Crystals that contain zinc: calculated effective hole mass, effective electron mass and formation energy

Below are calculated values of the effective hole mass, effective electron mass and formation energy for 14 crystals that contain zinc. The method is PBEsol, and the program is VASP. The mean atomic mass follows directly from the formula. No calculation is needed for it.

| crystal | mean atomic mass (u) | hole mass (mₑ) | electron mass (mₑ) | formation energy (eV/atom) |
|---|---|---|---|---|
| Zn4SeS3 (Pm) | 55 | 0.38 | 0.2 | -0.768 |
| Mg6ZnCdO8 (Cm) | 28 | 1.14 | 0.3 | -2.333 |
| ZnCd3Te3Se (Amm2) | 108 | 0.15 | 0.1 | -0.423 |
| ZnGe3O7 (C2) | 36 | 1.56 | 0.3 | -1.670 |
| Zn6Se5S (P31m) | 68 | 0.29 | 0.1 | -0.684 |
| Zn2HgS3 (P1) | 71 | 0.55 | 0.2 | -0.453 |
| Zn6Cd6TeSe2S9 (P31m) | 68 | 0.30 | 0.1 | -0.638 |
| ZnP2C (I-42d) | 35 | 0.34 | 0.6 | 0.563 |
| MgZnCo4O8 (F-43m) | 32 | 3.07 | 0.8 | -1.479 |
| Zn2Cd2TeSe3 (Pm) | 90 | 0.19 | 0.1 | -0.533 |
| Zn2Ag4Si2S5O3 (P1) | 52 | 1.21 | 0.3 | -0.859 |
| Zn2Cd2TeSe2S (P31m) | 84 | 0.24 | 0.1 | -0.541 |
| HfZn2SnO6 (P2_1/c) | 52 | 1.42 | 0.3 | -2.139 |
| Zn2Cd3Te5 (R3m) | 111 | 0.17 | 0.1 | -0.369 |

In most cases, a larger effective hole mass goes with a lower formation energy. Zn2HgS3 does not fit the pattern when set beside Zn6Se5S. Its effective hole mass is larger (0.55 mₑ against 0.29 mₑ). Its formation energy is higher (-0.453 eV/atom against -0.684 eV/atom). The 5 crystals that contain oxygen have a mean formation energy of -1.696 eV/atom. For the others, the mean is -0.427 eV/atom.